Below are volume per atom, formation energy and minimum direct gap of 14 crystals of space group I4/mmm, calculated with r2SCAN+D3(BJ) using the unnamed code.

| crystal | volume per atom (Å³) | formation energy (eV/atom) | minimum direct gap (eV) |
|---|---|---|---|
| SrCa2F6 | 14.168 | -4.269 | 7.94 |
| Na2La2Si3O10 | 10.627 | -3.013 | 4.34 |
| Ba2HfO4 | 16.569 | -3.473 | 4.03 |
| Na2La2Zr3O10 | 14.467 | -3.350 | 3.90 |
| Na2La2Ti3O10 | 12.272 | -3.333 | 2.71 |
| Na2La2Sn3O10 | 13.876 | -2.390 | 2.62 |
| YSc2InN4 | 12.457 | -1.566 | 1.06 |
| Ba2HfSe4 | 30.777 | -2.047 | 0.98 |
| YSc2GaN4 | 11.737 | -1.588 | 0.89 |
| Sc3In2N5 | 11.760 | -1.343 | 0.75 |
| YSc2AlN4 | 11.480 | -1.835 | 0.75 |
| Au5HI4 | 31.410 | 0.005 | 0.30 |
| Au5HCl4 | 23.622 | -0.034 | 0.22 |
| Au5HBr4 | 26.820 | -0.015 | 0.15 |

Where the formation energy is higher, the minimum direct gap is mostly smaller. One exception is Na2La2Si3O10. Its formation energy is higher than that of Na2La2Zr3O10 (-3.013 eV/atom vs -3.350 eV/atom), but its minimum direct gap is larger (4.34 eV vs 3.90 eV). YSc2AlN4 and YSc2InN4 go against the trend too. The formation energy is higher for YSc2InN4 (-1.566 eV/atom against -1.835 eV/atom), but the minimum direct gap of YSc2InN4 is larger (1.06 eV against 0.75 eV).

Keep in mind that this type of calculation doesn't establish that every crystal listed can be made. Some are hypothetical.